Below are 11 crystals of three elements with their densities of states near the Fermi level, calculated with rSCAN using VASP. The structures come from an earlier relaxation with PBE+D3(BJ). No calculation was needed for the mean atomic mass. It is fixed by each formula.

| crystal | structure | DOS within 0.2 eV of the Fermi level (states/eV per atom) | mean atomic mass (u) |
|---|---|---|---|
| V2Se2S | P-3m1 | 0.703 | 58.4 |
| PdTeSe | P3m1 | 0.439 | 104.3 |
| B2SbN | Cmm2 | 0.221 | 39.3 |
| VPtS4 | P2/m | 0.418 | 62.4 |
| NbGaTe4 | P2/m | 0.491 | 112.2 |
| HfReSe4 | P2/m | 0.477 | 113.4 |
| OsI2Br2 | Cmmm | 0.197 | 120.8 |
| ReSeS | P-3m1 | 0.632 | 99.1 |
| AuBSe2 | P3m1 | 0.263 | 91.4 |
| ReWS4 | Pm | 0.436 | 83.0 |
| TiTaS4 | P-6m2 | 0.430 | 59.5 |

V2Se2S has the highest density of states near the Fermi level in the table, at 0.703 states/eV per atom. OsI2Br2 has the lowest density of states near the Fermi level, at 0.197 states/eV per atom. There is no obvious link between the mean atomic mass and the density of states near the Fermi level here. Crystals that contain sulfur (5 of them) average 0.524 states/eV per atom in density of states near the Fermi level, against 0.348 states/eV per atom for the remainder. The mean atomic mass of V2Se2S (58.4 u) is close to that of TiTaS4 (59.5 u). Their density of states near the Fermi level, however, differs clearly, at 0.703 states/eV per atom against 0.430 states/eV per atom.